### Densities of states near the Fermi level for a set of crystals that contain phosphorus

We consider here 12 crystals that contain phosphorus, whose densities of states near the Fermi level were computed with r2SCAN in VASP 6.6.1 and are listed in the table that follows. The geometries used here are those obtained from an earlier relaxation with PBEsol. The column giving the mean atomic mass is derived from the formula, not from the calculations.

| crystal | structure | mean atomic mass (u) | DOS within 0.2 eV of the Fermi level (states/eV per atom) |
|---|---|---|---|
| WP2 | Cmc2_1 | 82 | 0.163 |
| WP2 | C2/m | 82 | 0.240 |
| Ga3Sb2P | P3m1 | 81 | 0.030 |
| Cd2PF | R-3m | 69 | 0.147 |
| LiLaSnP2 | Pmmm | 65 | 0.270 |
| RbTiPBr2 | P-6m2 | 65 | 0.241 |
| Ga4SbAs2P3 | R3m | 64 | 0.215 |
| Ni6Ge2P | P-62m | 59 | 0.218 |
| GaSbP6 | R3m | 47 | 0.178 |
| Si2GeSnP4 | I-4 | 46 | 0.341 |
| MgNiP | half-Heusler | 38 | 0.504 |
| BP | rock salt | 21 | 0.350 |

Of the crystals in the table, MgNiP has the highest density of states near the Fermi level, at 0.504 states/eV per atom, and Ga3Sb2P the lowest, at 0.030 states/eV per atom. Taken as a whole, the table shows the density of states near the Fermi level decreasing as the mean atomic mass increases, albeit not in every case. Compare LiLaSnP2 with GaSbP6. With 65 u against 47 u, LiLaSnP2 has a higher mean atomic mass, yet its density of states near the Fermi level of 0.270 states/eV per atom is higher than the 0.178 states/eV per atom of GaSbP6. Likewise, WP2 (C2/m) has a higher mean atomic mass than Cd2PF (82 u and 69 u respectively), but the density of states near the Fermi level of WP2 (C2/m), at 0.240 states/eV per atom, is higher than that of Cd2PF, at 0.147 states/eV per atom. A mean density of states near the Fermi level of 0.141 states/eV per atom is found for the 3 crystals that contain gallium, and one of 0.275 states/eV per atom for the remaining crystals.